For each of 8 crystals of space group Imm2 the table gives Young's modulus and mean nearest-neighbour distance from PET-OMat-S calculations run in UPET.

| crystal | Young's modulus (GPa) | mean nearest-neighbour distance (Å) |
|---|---|---|
| V4Mn4N | 237 | 2.0478 |
| Hf2NbCN2 | 367 | 2.2396 |
| NiPtRuSi6 | 97 | 2.3916 |
| AlGa2As2P | 103 | 2.4231 |
| NbVP2 | 260 | 2.4454 |
| Al2InSb2As | 68 | 2.5903 |
| LiYAlSi2 | 78 | 2.6435 |
| Cd3TeSeS | 41 | 2.6748 |

The mean nearest-neighbour distance is largest for Cd3TeSeS (2.6748 Å) and smallest for V4Mn4N (2.0478 Å). Crystals with a larger mean nearest-neighbour distance tend to have a lower Young's modulus. An exception: NbVP2 has a larger mean nearest-neighbour distance than NiPtRuSi6 (2.4454 Å against 2.3916 Å), yet its Young's modulus is higher (260 GPa against 97 GPa). With almost equal mean nearest-neighbour distances, 2.4231 Å for AlGa2As2P and 2.4454 Å for NbVP2, the two crystals still differ clearly in Young's modulus: 103 GPa against 260 GPa.